Distance to the site's neighbours and gap between filled and empty levels of point defects in crystals that contain sulfur

The distance to the site's neighbours and gap between filled and empty levels of 14 point defects in crystals that contain sulfur were computed at the HSE06 level with VASP 6.6.1. The table below collects the results.

| crystal | crystal structure | defect | mean distance to neighbours (Å) | gap between filled and empty levels (eV) |
|---|---|---|---|---|
| Sn4Se7S | – | Bi-doped, sheet, cell of 36 atoms | 2.9925 | 0.0 |
| CdS | zinc blende | 3.7% I | 2.9715 | 0.0 |
| Cd4Te3S | Pmm2 | Br-doped, cell of 32 atoms | 2.9639 | 0.0 |
| HgS | zinc blende | 12.5% Cl | 2.8767 | 0.0 |
| RhSbS | P2_13 | 12.5% Cl | 2.5578 | 0.0 |
| ZnHgSeS | Cm | 25% Au, −3% biaxial strain in the (10-10) plane | 2.5261 | 0.0 |
| SnS | Pnma | Zr-doped, cell of 32 atoms | 2.4969 | 0.0 |
| SnS2 | Fd-3m | 25% Au | 2.4889 | 0.0 |
| AlAgS2 | P3m1 | 25% Se | 2.4878 | 2.2 |
| ZnS | P6_3mc | Ti-doped, cell of 32 atoms | 2.4448 | 1.5 |
| CuInS2 | I-42d | 25% Ga | 2.3113 | 1.5 |
| Cu2SiS3 | Cc | 25% V | 2.2442 | 0.9 |
| SiS2 | I-42d | Ge-doped, cell of 48 atoms | 2.2211 | 4.2 |
| CuCSN | R3m | Te-doped, cell of 32 atoms | 2.0227 | 3.2 |

Bi-doped Sn4Se7S had the largest distance to the site's neighbours in the table (2.9925 Å), and Te-doped CuCSN had the smallest distance to the site's neighbours (2.0227 Å). Gap between filled and empty levels and distance to the site's neighbours tended to move in opposite directions: where the gap between filled and empty levels was larger, the distance to the site's neighbours was mostly smaller. AlAgS2 with 25% Se and Cu2SiS3 with 25% V did not follow this tendency. AlAgS2 with 25% Se had the larger gap between filled and empty levels of the two (2.2 eV against 0.9 eV), but its distance to the site's neighbours of 2.4878 Å was larger than the 2.2442 Å of Cu2SiS3 with 25% V. Of the entries, 3 contain copper. Their mean distance to the site's neighbours was 2.1927 Å, compared with 2.6389 Å for the others.